## Crystals that contain oxygen: density, band gap and mean nearest-neighbour distance

The table below gives the density, band gap and mean nearest-neighbour distance of 8 crystals that contain oxygen, calculated with HSE06+D3(BJ) in the unnamed code. Unlike the other columns, the mean atomic mass needs no calculation, since the formula alone fixes it.

| crystal | structure | density (g/cm³) | band gap (eV) | mean atomic mass (u) | mean nearest-neighbour distance (Å) |
|---|---|---|---|---|---|
| NbO2 | Cm | 5.9 | 0.00 | 42 | 1.984 |
| HgO | P3_221 | 11.0 | 2.69 | 108 | 2.016 |
| H5C9SClO | P-1 | 1.7 | 2.04 | 12 | 1.262 |
| HfTiO6 | Pm | 6.3 | 3.90 | 40 | 1.755 |
| H3C8NOF2 | P2_1/c | 1.8 | 1.69 | 11 | 1.215 |
| SiGeO4 | I4_1/a | 4.2 | 5.55 | 27 | 1.656 |
| CuO | P3_221 | 7.2 | 0.00 | 40 | 1.892 |
| GaInO3 | Cmc2_1 | 6.3 | 3.40 | 47 | 1.902 |

A higher mean atomic mass usually goes with a larger mean nearest-neighbour distance in this table. This is a tendency, and it has exceptions. A counterexample is GaInO3, which has a higher mean atomic mass than NbO2 (47 u against 42 u) and still a mean nearest-neighbour distance that is smaller (1.902 Å against 1.984 Å). The largest mean nearest-neighbour distance in the table belongs to HgO, at 2.016 Å, and the smallest to H3C8NOF2, at 1.215 Å.